## Numerical experiment: lattice parameter a, formation energy, density and maximum zone-centre phonon frequency without LO shift of crystals of the CsCl type

The table lists the lattice parameter a, formation energy, density and maximum zone-centre phonon frequency without LO shift of 8 crystals of the CsCl type, all calculated with PET-OMat-S in UPET.

| crystal | a (Å) | formation energy (eV/atom) | density (g/cm³) | max. phonon at Γ, no LO shift (cm⁻¹) |
|---|---|---|---|---|
| ScAg | 3.4372 | -0.28 | 6.2 | 159 |
| TiPd | 3.1742 | -0.48 | 8.0 | 166 |
| TiRh | 3.1068 | -0.72 | 8.3 | 188 |
| FeMo | 3.0109 | 0.17 | 9.2 | 156 |
| CoMo | 2.9967 | 0.28 | 9.6 | 110 |
| FeRh | 3.0026 | -0.03 | 9.7 | 191 |
| CoRh | 2.9662 | 0.17 | 10.3 | 185 |
| CoRu | 2.9229 | 0.33 | 10.6 | 187 |

The largest lattice parameter a belongs to ScAg (3.4372 Å) and the smallest to CoRu (2.9229 Å). Sorting the table by lattice parameter a shows the density decreasing for the most part. The tendency fails for FeRh relative to CoMo: the lattice parameter a is larger for FeRh (3.0026 Å, as against 2.9967 Å), whereas the density is higher (9.7 g/cm³, as against 9.6 g/cm³). For the 3 crystals that contain cobalt, the mean lattice parameter a comes to 2.9619 Å. The remaining crystals average 3.1463 Å.